Calculated volume per atom and Young's modulus of crystals of space group Amm2

Below are 9 crystals of space group Amm2 with their volume per atom and Young's modulus, as calculated using SevenNet 0.13.0 with SevenNet-0. As a caveat, a calculation of this type cannot confirm that all of these crystals can be made. Some are known only on paper.

\begin{tabular}{lrr}
\hline
crystal & volume per atom (Å³) & Young's modulus (GPa) \\
\hline
Si2GeSnO8 & 9.625 & 321.58 \\
Hf3Co2RuB3 & 12.252 & 179.53 \\
SrCaTa2O6 & 12.632 & 137.65 \\
V2AsPO8 & 11.854 & 106.20 \\
TaNbW2Mo2 & 16.740 & 89.85 \\
Li8GePbO8 & 10.725 & 89.75 \\
Sr5CaGeSnO2 & 26.270 & 57.62 \\
Ti3Al8W & 15.756 & 41.65 \\
BaCaLi2Zn2 & 25.981 & 18.28 \\
\hline
\end{tabular}

Volume per atom and Young's modulus tend to move in opposite directions here, with some exceptions. Against the tendency, SrCaTa2O6 shows a larger volume per atom than Li8GePbO8 (12.632 Å³ vs. 10.725 Å³), while its Young's modulus is higher (137.65 GPa vs. 89.75 GPa).